We calculated the density and lattice parameter a of 12 crystals of space group I-43m using PET-OMat-S as implemented in UPET 0.3.1, and the results are collected in the following table. The mean atomic mass requires no calculation, as it is fixed by the chemical formula.

```
crystal   density (g/cm³)  mean atomic mass (u)  a (Å)
Na3NbS4               2.6                  36.3  7.210
Na3SbS4               2.8                  39.9  7.250
Na3TaS4               3.3                  47.3  7.217
Na3NbSe4              3.7                  59.7  7.529
Na3SbSe4              3.9                  63.3  7.560
GaIn3P4               5.5                  67.3  6.890
VTl3Se4               6.6                 122.5  7.913
TaTl3Se4              7.0                 138.7  8.075
Cr                    7.3                  52.0  8.824
Zn8Cu5                8.0                  64.7  8.867
Mn                    8.2                  54.9  8.648
Co                    8.9                  58.9  8.613
```

The lattice parameter a ranges from 6.890 Å for GaIn3P4 to 8.867 Å for Zn8Cu5. The lattice parameter a and the density tend to increase together, so that crystals whose lattice parameter a is larger mostly show a higher density. For Na3SbS4 and GaIn3P4 the tendency does not hold. With 7.250 Å, the lattice parameter a of Na3SbS4 is larger than the 6.890 Å of GaIn3P4, yet its density, 2.8 g/cm³, is lower than 5.5 g/cm³. Another case of this kind is Cr, whose lattice parameter a of 8.824 Å exceeds the 8.613 Å of Co, yet whose density of 7.3 g/cm³ is lower than the corresponding 8.9 g/cm³. The 5 crystals that contain sodium have a mean lattice parameter a of 7.353 Å, while the remaining ones average 8.261 Å.